This table gives calculated volumes per atom for 9 crystals of space group I4/mcm that contain sulfur. The method is PBE, and the calculations were done in the unnamed code. The mean atomic mass is given for reference. It is derived from the formula, not computed.

| crystal | mean atomic mass (u) | volume per atom (Å³) |
|---|---|---|
| Be2S | 16.7 | 11.2 |
| Ti5Si2S | 40.9 | 15.0 |
| Hf5S3 | 123.6 | 17.5 |
| Mg2S | 26.9 | 20.2 |
| TaInS3 | 78.4 | 21.8 |
| TeS2 | 63.9 | 21.8 |
| MgS | 28.2 | 24.1 |
| Cd5S | 99.0 | 24.1 |
| Mg4S | 25.9 | 45.0 |

- Between the mean atomic mass and the volume per atom, this table shows no clear connection.
- Taken as a group, the 3 crystals that contain magnesium have a mean volume per atom of 29.8 Å³. The remaining crystals have a mean of 18.6 Å³.
- Mg4S has the largest volume per atom in the table, 45.0 Å³. The smallest volume per atom belongs to Be2S, at 11.2 Å³.